**Table of crystals that contain strontium with their minimum direct gap and formation energy**

For 12 crystals that contain strontium, the table gives the minimum direct gap and formation energy that PBE+D3(BJ) calculations in CP2K yield.

| crystal | minimum direct gap (eV) | formation energy (eV/atom) |
|---|---|---|
| SrCa3Zn2N4 (Amm2) | 0.8 | −0.75 |
| SrSeS (Cc) | 0.9 | −1.46 |
| Rb4SrSe2F2 (P4/mmm) | 1.1 | −1.58 |
| K4SrSe2F2 (P4/mmm) | 1.2 | −1.69 |
| Na4SrSe2F2 (P4/mmm) | 1.4 | −1.75 |
| SrZnAsI (Pmm2) | 1.5 | −0.73 |
| SrSnNCl (R3m) | 1.6 | −1.02 |
| Sr2IN (R-3m) | 1.9 | −1.33 |
| Sr2BrN (R-3m) | 1.9 | −1.49 |
| SrSnO3 (P6_3/mmc) | 2.0 | −1.88 |
| SrAl2B2S7 (R32) | 2.4 | −0.95 |
| SrCaH4 (Pmn2_1) | 3.9 | −0.63 |

Of all entries, SrCaH4 has the largest minimum direct gap, at 3.9 eV, and SrCa3Zn2N4 the smallest minimum direct gap, at 0.8 eV. We find no clear pattern between the minimum direct gap and the formation energy in these crystals. The mean minimum direct gap is 1.1 eV among the 4 crystals that contain selenium, compared with 2.0 eV among the others.